A survey of crystals of space group R-3m: computed elastic constant C11 and elastic constant C12

For 10 crystals of space group R-3m, the elastic constant C11 and elastic constant C12 listed in the table are results of calculations carried out with MACE at the MACE-MPA-0 level. Mean atomic masses are included for reference and follow from the formulas rather than from any calculation.

```
crystal     C11 (GPa)  C12 (GPa)  mean atomic mass (u)
CdPbTe2          62.2       34.0                 143.7
Cs4SeS           33.8       13.7                 107.1
MgGa2Sb2         66.7       26.9                  81.5
Zn2AsBr          68.1       44.1                  71.4
Hf2Nb2MoC5      510.1      173.4                  69.9
Y2SeC           188.8       56.3                  67.2
InAgO2          134.9       53.6                  63.7
LiSbO2          125.2       85.6                  40.2
MgGa2N2         178.2       59.3                  38.4
NaLi3Nb4N8      377.0      108.5                  33.0
```

The elastic constant C12 spans the range from 13.7 GPa for Cs4SeS to 173.4 GPa for Hf2Nb2MoC5. In most of these crystals a higher elastic constant C12 is matched by a higher elastic constant C11, although this holds as a tendency rather than a rule. A counterexample is provided by LiSbO2, whose elastic constant C12 is higher than that of Y2SeC (85.6 GPa against 56.3 GPa) while its elastic constant C11 is lower (125.2 GPa against 188.8 GPa).